The effective electron mass, band gap and formation energy of crystals that contain oxygen

Here we collect the effective electron mass, band gap and formation energy of 8 crystals that contain oxygen. Every value was calculated with LDA, using SIESTA 5.4.2. A calculation of this kind cannot tell us whether a crystal can be made, and some of the crystals listed here exist only on paper.

```
crystal	electron mass (mₑ)	band gap (eV)	formation energy (eV/atom)
Li4WO4 (I4/mmm)	1.420	0.3	-2.19
HfTi2Pb3O9 (Cmmm)	0.680	2.0	-2.79
TaSn2BiO6 (Pmm2)	0.537	1.4	-1.96
TaNbO5 (Pmn2_1)	0.477	1.7	-3.15
MgSn3O4 (P4mm)	0.473	0.4	-1.84
Ba4SnPbO8 (Cmmm)	0.432	1.7	-2.60
Ag4WO4 (I4/mmm)	0.250	0.9	-0.87
In2O3 (Pbcn)	0.141	0.9	-1.91
```

The band gap ranges from 0.3 eV for Li4WO4 up to 2.0 eV for HfTi2Pb3O9. On the whole, crystals with a higher formation energy have a smaller band gap, though not every pair follows this. Not every crystal fits, though. Ag4WO4 has a higher formation energy than Li4WO4 (-0.87 eV/atom against -2.19 eV/atom), yet a larger band gap (0.9 eV against 0.3 eV).